This table contains 8 crystals that contain platinum. Their Poisson's ratio and volume per atom were computed in the unnamed code with PBEsol.

| crystal | Poisson's ratio | volume per atom (Å³) |
|---|---|---|
| Al2Pt (I4/mmm) | 0.37 | 14.9 |
| CdPtTeSe (P4/mmm) | 0.35 | 21.6 |
| TiAlCuPt (F-43m) | 0.39 | 14.1 |
| CoPtSiGe (Pmn2_1) | 0.30 | 13.8 |
| VPdPt (Pmmn) | 0.31 | 14.0 |
| Al6Cu3PtRu2 (P4/mmm) | 0.31 | 13.3 |
| Ti2CrPt (Heusler) | 0.33 | 14.2 |
| CoPt (R-3m) | 0.29 | 13.1 |

- The smallest volume per atom was calculated for CoPt and the largest for CdPtTeSe, with values of 13.1 Å³ and 21.6 Å³ respectively.
- Where the Poisson's ratio is higher, the volume per atom is mostly larger too.
- Against the trend, a higher Poisson's ratio is found for TiAlCuPt than for CdPtTeSe (0.39 and 0.35), whereas the volume per atom of TiAlCuPt is smaller: 14.1 Å³, compared with 21.6 Å³.